## Calculated formation energy, mean nearest-neighbour distance and density of crystals that contain tin

We calculated the formation energy, mean nearest-neighbour distance and density of 7 crystals that contain tin with r2SCAN, using VASP 6.6.1, and the results are listed below. We list the mean atomic mass for reference. It is obtained from the formula alone.

```
crystal,structure,formation energy (eV/atom),mean atomic mass (u),mean nearest-neighbour distance (Å),density (g/cm³)
In4Au3Sn2,P-3m1,-0.23,143.07,2.8602,9.797
Ge2Sn5C3,P3m1,0.70,77.48,2.2891,6.217
Sr2TiSnO6,Pmm2,-2.98,43.78,2.1069,5.692
ZrSnSe4,I-4,-0.78,87.64,2.5474,4.419
Si4GeSn2C,Cm,0.29,54.30,2.2064,4.328
Si7Sn3,R3m,0.16,55.27,2.4478,3.788
Si3Sn2O10,Imm2,-2.35,32.11,1.6790,2.048
```

In4Au3Sn2 comes out on top in mean nearest-neighbour distance, at 2.8602 Å, while Si3Sn2O10 sits at the bottom with 1.6790 Å. If you compare pairs of crystals, the one with the higher mean atomic mass mostly also has the larger mean nearest-neighbour distance. Not every pair follows this. For Ge2Sn5C3 the mean atomic mass is 77.48 u and the mean nearest-neighbour distance is 2.2891 Å. For Si7Sn3 they are 55.27 u and 2.4478 Å. So the higher mean atomic mass here comes with the smaller mean nearest-neighbour distance.